**Calculated volume per atom and maximum zone-centre phonon frequency without LO shift for crystals that contain gallium**

I ran PET-MAD-S 1.6+D3(BJ) calculations in UPET on 9 crystals that contain gallium to get their volume per atom and maximum zone-centre phonon frequency without LO shift. The table gives the results.

```
crystal	volume per atom (Å³)	max. phonon at Γ, no LO shift (cm⁻¹)
GaInTe3 (P6_3/mmc)	31.755	219
GaIn4Sb4P (Cm)	31.153	300
Ga3InSb4 (P3m1)	29.902	222
GaIn7TeSe7 (P3m1)	29.338	255
GaInSe2 (R3m)	26.740	267
Ga2Se5 (C2/m)	24.840	310
Al2GaAs3 (P3m1)	22.531	384
Ga5InS6 (Cm)	22.140	374
Ga3In2P5 (C2)	21.944	372
```

In this set the volume per atom is smallest for Ga3In2P5 (21.944 Å³) and largest for GaInTe3 (31.755 Å³). On the whole, the maximum zone-centre phonon frequency without LO shift is lower where the volume per atom is larger. Compare GaIn4Sb4P with GaIn7TeSe7: the first has the larger volume per atom (31.153 Å³ against 29.338 Å³) and still the higher maximum zone-centre phonon frequency without LO shift (300 cm⁻¹ against 255 cm⁻¹).